**Band gap, effective electron mass and effective hole mass across crystals that contain zinc**

This table holds band gap, effective electron mass and effective hole mass for 12 crystals that contain zinc. The values come from rSCAN calculations in VASP 6.6.1. Structure relaxation was done separately, with PBEsol. Mean atomic masses are taken from the formula and were not calculated.

```
crystal,structure,band gap (eV),mean atomic mass (u),electron mass (mₑ),hole mass (mₑ)
Zn2In2CdO6,R3m,0.805,51.71,0.17,1.254
Zn3Cd2Te5,R3m,1.337,105.90,0.11,0.265
Zn2TeSe,P3m1,1.038,84.33,0.14,0.276
Zn2CdTe2Se,I-4m2,1.344,96.22,0.11,0.228
Mg3ZnCd2Se3S3,P31m,2.179,58.02,0.18,0.408
ZnGeN2,R-3m,1.247,41.51,0.35,0.627
MgZn4Se2S3,R3m,2.285,53.99,0.19,0.417
ZnCO3,R-3c,4.317,25.08,0.70,1.675
Zn2HgTe2Se,I-4m2,0.667,110.92,0.06,0.145
MgZn2Cd2Te5,Imm2,1.639,101.79,0.12,0.265
CaZnC2O6,R-3,4.713,22.55,1.05,2.246
Zn2SeS,R3m,2.078,60.45,0.17,0.331
```

Effective electron mass and mean atomic mass mostly move in opposite directions here. One exception: Mg3ZnCd2Se3S3 has a larger effective electron mass than Zn2In2CdO6 (0.18 mₑ against 0.17 mₑ), while its mean atomic mass is higher (58.02 u against 51.71 u).